Below are 20 crystals of space group Pmm2 that contain germanium. For each one, VASP calculations at the PBEsol level give the volume per atom and density shown.

| crystal | volume per atom (Å³) | density (g/cm³) |
|---|---|---|
| Ta2W2Si3Ge | 15.3 | 12.06 |
| LaPt2GeSn | 20.7 | 11.58 |
| NbW3Si3Ge | 15.0 | 11.11 |
| HfNbSiGe | 16.7 | 9.23 |
| Co8SiGe3 | 10.9 | 9.11 |
| HfW2GeO10 | 12.5 | 7.37 |
| Ni4Si3Ge | 11.7 | 6.95 |
| ZrNbSiGe | 17.0 | 6.94 |
| Ge2SnAs | 20.9 | 6.74 |
| TiNbSiGe | 15.5 | 6.48 |
| SiGeSnPb | 29.1 | 6.09 |
| AlGe2Sn | 20.3 | 5.96 |
| ZrSiGe2 | 19.5 | 5.62 |
| Ba2MgInGe2 | 30.5 | 5.08 |
| SiGe7 | 22.4 | 4.98 |
| Si5Ge6Pb | 22.6 | 4.80 |
| Si2GeSn | 23.9 | 4.30 |
| Si3Ge5 | 21.6 | 4.30 |
| Si5Ge3 | 20.9 | 3.55 |
| Ca12SiGe3O4 | 20.5 | 3.21 |

The volume per atom ranges from 10.9 Å³ for Co8SiGe3 up to 30.5 Å³ for Ba2MgInGe2. You can see a tendency for the volume per atom to be smaller where the density is higher. Compare SiGeSnPb and Ca12SiGe3O4: the density is 6.09 g/cm³ for SiGeSnPb and 3.21 g/cm³ for Ca12SiGe3O4, while the volume per atom is 29.1 Å³ and 20.5 Å³. So SiGeSnPb has the higher density but a larger volume per atom. SiGeSnPb is denser than Ca12SiGe3O4 even though its atoms take up more room. The reason is the mean atomic mass, which is 106.7 u for SiGeSnPb and 39.5 u for Ca12SiGe3O4. Another exception appears for LaPt2GeSn and TiNbSiGe. The density of LaPt2GeSn is higher than that of TiNbSiGe, at 11.58 g/cm³ versus 6.48 g/cm³, but LaPt2GeSn has a larger volume per atom: 20.7 Å³ compared with 15.5 Å³. The mean atomic mass decides the comparison here. It reaches 144.1 u in LaPt2GeSn but only 60.4 u in TiNbSiGe, so LaPt2GeSn ends up denser even with its larger volume per atom. Go down the group in TiNbSiGe 15.5 Å³, ZrNbSiGe 17.0 Å³, HfNbSiGe 16.7 Å³, and the volume per atom changes direction along the way.